Each of the 10 carbon-doped crystals in this table has its change in volume per atom, distance to the site's neighbours and maximum atomic spin moment given, calculated with PBE in the unnamed plane-wave code.

```
crystal    crystal structure                     defect  change in volume (%)  mean distance to neighbours (Å)  max. spin moment of an atom (μB)
Ni                       fcc  C-doped, cell of 27 atoms                  0.69                           2.5530                             0.688
Mg2SiSnN4                I-4  C-doped, cell of 40 atoms                  0.89                           1.8558                             0.362
ScInN2                  P3m1  C-doped, cell of 36 atoms                  0.46                           2.1947                             0.424
Y2ScAlN4                R-3m  C-doped, cell of 32 atoms                  0.86                           2.3359                             0.358
Ti4SN4O                   Cm  C-doped, cell of 30 atoms                  1.37                           2.0155                             0.317
FeNiB2                Pmn2_1  C-doped, cell of 32 atoms                  0.31                           2.0599                             0.616
Mn3SnN                  R-3m  C-doped, cell of 30 atoms                 -0.66                           1.9969                             2.276
Si3N4                   P31c  C-doped, cell of 28 atoms                  1.32                           1.8157                             0.376
MgSiN2                  P3m1  C-doped, cell of 36 atoms                  0.73                           1.7284                             0.316
Si2N2O                Cmc2_1  C-doped, cell of 40 atoms                  1.09                           1.8175                             0.389
```

Crystals with a larger maximum atomic spin moment mostly have a smaller change in volume per atom. Compare C-doped Si3N4 and C-doped MgSiN2. The maximum atomic spin moment of C-doped Si3N4 is larger, 0.376 μB against 0.316 μB, but its change in volume per atom is larger: 1.32 % against 0.73 %. The maximum atomic spin moment ranges from 0.316 μB for C-doped MgSiN2 up to 2.276 μB for C-doped Mn3SnN.